The 6 crystals that contain scandium in the table were treated with r2SCAN in the unnamed plane-wave code, and their electronic permittivity, birefringence and Young's modulus are given as calculated.

| crystal | structure | electronic relative permittivity | birefringence, extraordinary less ordinary index | Young's modulus (GPa) |
|---|---|---|---|---|
| ScGa5N6 | R3 | 5.6 | 0.0409 | 231.29 |
| Ca2ScBiO6 | R-3 | 4.4 | 0.0120 | 178.47 |
| ScAlGa2N4 | P-42m | 5.5 | −0.0228 | 211.87 |
| Sc2AlInO6 | R3 | 4.1 | −0.0531 | 229.42 |
| ScAlO3 | R3c | 3.9 | −0.0585 | 277.70 |
| ScAl3O6 | R-3 | 3.3 | −0.1138 | 306.49 |

The Young's modulus ranges from 178.47 GPa for Ca2ScBiO6 to 306.49 GPa for ScAl3O6. Crystals with a higher Young's modulus tend to have a lower birefringence. The trend does not hold for ScGa5N6 relative to ScAlGa2N4. The Young's modulus is higher for ScGa5N6 (231.29 GPa) than for ScAlGa2N4 (211.87 GPa), while the birefringence is higher for ScGa5N6 (0.0409) than for ScAlGa2N4 (-0.0228). ScGa5N6 and Sc2AlInO6 are almost alike in Young's modulus, at 231.29 GPa and 229.42 GPa, while their values of birefringence, 0.0409 and -0.0531, are well apart.